The table lists the band gaps of 8 crystals that contain scandium, calculated with RPBE in SIESTA. Relaxation of the crystal structures was done first, with PBEsol. The column of mean atomic mass is taken from the formula of each crystal. Band gaps calculated with RPBE are usually smaller than measured ones. Some of these crystals exist only on paper, and calculations of this kind do not show which of them can be made.

| crystal | mean atomic mass (u) | band gap (eV) |
|---|---|---|
| Sc3BN4 (Pm) | 25.2 | 0.734 |
| Sc2AlN3 (C2/c) | 26.5 | 0.552 |
| ScGaN2 (P3m1) | 35.7 | 0.987 |
| ScGaN2 (R-3m) | 35.7 | 1.482 |
| Sc4GaInN6 (Pm) | 37.4 | 1.092 |
| ScZn2InO5 (P6_3/mmc) | 41.2 | 1.906 |
| La2ScAlO6 (P4/mbm) | 44.6 | 3.585 |
| La2ScAlO6 (I4/m) | 44.6 | 3.637 |

The band gap ranges from 0.552 eV for Sc2AlN3 to 3.637 eV for La2ScAlO6 (I4/m). The band gap and the mean atomic mass mostly rise together across the table. One exception is Sc3BN4. It has a larger band gap than Sc2AlN3, 0.734 eV against 0.552 eV, but a lower mean atomic mass, 25.2 u against 26.5 u. A mean band gap of 3.043 eV holds for the 3 crystals that contain oxygen, and one of 0.969 eV for the others.